Calculated elastic constant C33 and volume per atom for crystals of space group R-3m

Listed below are 15 crystals of space group R-3m together with their elastic constant C33 and volume per atom, each obtained from a PBE calculation in VASP.

```json
[
  {"crystal": "ScAlN2", "C33 (GPa)": 492.6, "volume per atom (Å³)": 10.00},
  {"crystal": "YAlN2", "C33 (GPa)": 403.9, "volume per atom (Å³)": 11.57},
  {"crystal": "CsKBr2", "C33 (GPa)": 17.8, "volume per atom (Å³)": 43.80},
  {"crystal": "NaLi6BiO6", "C33 (GPa)": 164.8, "volume per atom (Å³)": 10.81},
  {"crystal": "Sc3GaN4", "C33 (GPa)": 410.0, "volume per atom (Å³)": 11.09},
  {"crystal": "Ti2Si", "C33 (GPa)": 159.0, "volume per atom (Å³)": 17.47},
  {"crystal": "KLuS2", "C33 (GPa)": 79.8, "volume per atom (Å³)": 25.17},
  {"crystal": "MgAl2As2", "C33 (GPa)": 115.1, "volume per atom (Å³)": 21.93},
  {"crystal": "Zr2Si", "C33 (GPa)": 141.3, "volume per atom (Å³)": 21.74},
  {"crystal": "BaMgSe2", "C33 (GPa)": 80.5, "volume per atom (Å³)": 28.40},
  {"crystal": "Zr3PtS8", "C33 (GPa)": 65.3, "volume per atom (Å³)": 22.75},
  {"crystal": "RbNbN2", "C33 (GPa)": 235.4, "volume per atom (Å³)": 14.79},
  {"crystal": "Hf2Si", "C33 (GPa)": 155.2, "volume per atom (Å³)": 20.97},
  {"crystal": "AgAu", "C33 (GPa)": 171.7, "volume per atom (Å³)": 17.85},
  {"crystal": "Li7Cu2N3", "C33 (GPa)": 272.4, "volume per atom (Å³)": 10.93}
]
```

The elastic constant C33 ranges from 17.8 GPa for CsKBr2 up to 492.6 GPa for ScAlN2. There is a general tendency for the elastic constant C33 to be lower where the volume per atom is larger, although the pattern is not strict. One departure from the trend involves YAlN2 and NaLi6BiO6. The volume per atom is 11.57 Å³ for YAlN2 and 10.81 Å³ for NaLi6BiO6, whereas the elastic constant C33 is 403.9 GPa and 164.8 GPa respectively, so the elastic constant C33 of YAlN2 is higher despite its larger volume per atom. BaMgSe2 and Zr3PtS8 also run against the tendency, in that the larger volume per atom belongs to BaMgSe2 (28.40 Å³, against 22.75 Å³ for Zr3PtS8), while the elastic constant C33 of BaMgSe2, 80.5 GPa, is higher than the 65.3 GPa found for Zr3PtS8. The 5 crystals that contain nitrogen have a mean elastic constant C33 of 362.9 GPa, against 115.0 GPa for the rest. Moving down the group within the series Ti2Si 159.0 GPa, Zr2Si 141.3 GPa, Hf2Si 155.2 GPa, the elastic constant C33 goes up at some steps and down at others.